For this part of the report we calculated the density and minimum direct gap of 14 crystals that contain oxygen using AM05 in Quantum ESPRESSO 7.5, and the results are collected in the table. The mean atomic mass column is simply worked out from each formula.

```
crystal,density (g/cm³),mean atomic mass (u),minimum direct gap (eV)
Bi2SeO2 (I4/mmm),9.591,105.79,1.42
SrHfO3 (I4/mcm),7.669,62.82,4.23
Ba2HfTiO6 (Fm-3m),7.369,59.70,2.48
Ba2TiPbO6 (Fm-3m),7.368,62.57,1.50
HfSiO4 (Cmmm),7.337,45.10,1.83
InCuO2 (P6_3/mmc),6.413,52.59,0.75
AlInO3 (I4/mcm),6.331,37.96,0.85
BaTiO3 (R3m),5.979,46.64,2.85
MgZnO2 (R-3m),5.273,30.42,2.85
Sc2HfGeO7 (Cm),5.062,41.18,4.56
CaZn2O3 (I-4m2),4.514,36.47,1.56
SiO2 (rutile),4.226,20.03,5.33
GeO2 (P3_221),4.133,34.88,3.43
LiNbO3 (P4mm),3.903,29.57,2.62
```

When we compare the density with the mean atomic mass, we see that a higher density usually comes with a higher mean atomic mass. MgZnO2 and CaZn2O3 depart from this pattern. The density is higher for MgZnO2 (5.273 g/cm³) than for CaZn2O3 (4.514 g/cm³), yet the mean atomic mass of MgZnO2, at 30.42 u, is lower than the 36.47 u found for CaZn2O3.

CaZn2O3 has heavier atoms than MgZnO2 but still the lower density. The reason is the volume per atom: 13.4 Å³ for CaZn2O3 compared with 9.6 Å³ for MgZnO2. Looking at the density, the two ends are Bi2SeO2 (9.591 g/cm³) and LiNbO3 (3.903 g/cm³).